# Calculated density of states near the Fermi level and maximum atomic spin moment of crystals of space group P-6m2

Calculated values of density of states near the Fermi level and maximum atomic spin moment for 13 crystals of space group P-6m2 are collected in the table. The calculations used LAK in VASP. All structures come from an earlier relaxation with PBE, a different method. The column of mean atomic mass follows from the formula alone.

| crystal | DOS within 0.2 eV of the Fermi level (states/eV per atom) | mean atomic mass (u) | max. spin moment of an atom (μB) |
|---|---|---|---|
| FeNi2Pt | 1.10 | 92 | 3.06 |
| Fe2BiP | 0.72 | 88 | 2.59 |
| Co2NiPd | 0.96 | 71 | 2.07 |
| Co2NiRu | 1.00 | 69 | 2.05 |
| CoCu6Pt | 0.42 | 79 | 2.04 |
| Co5Pd | 0.70 | 67 | 1.99 |
| CoBC | 0.38 | 27 | 1.92 |
| BaV2PbSe6 | 0.42 | 92 | 1.58 |
| La2MoN2O2 | 0.12 | 62 | 1.31 |
| NbCrN2 | 0.50 | 43 | 1.10 |
| ZrTiN2 | 0.50 | 42 | 0.54 |
| Al2CuHgO4 | 0.14 | 48 | 0.28 |
| Al2TlCuO4 | 0.13 | 48 | 0.20 |

Of the crystals in the table, FeNi2Pt has the largest maximum atomic spin moment, 3.06 μB, and Al2TlCuO4 the smallest maximum atomic spin moment, 0.20 μB. The density of states near the Fermi level and the maximum atomic spin moment tend to rise together: a crystal whose density of states near the Fermi level is higher usually has a larger maximum atomic spin moment. ZrTiN2 runs against this: its density of states near the Fermi level is higher than that of CoBC (0.50 states/eV per atom against 0.38 states/eV per atom), yet its maximum atomic spin moment, 0.54 μB, is smaller than the 1.92 μB of CoBC.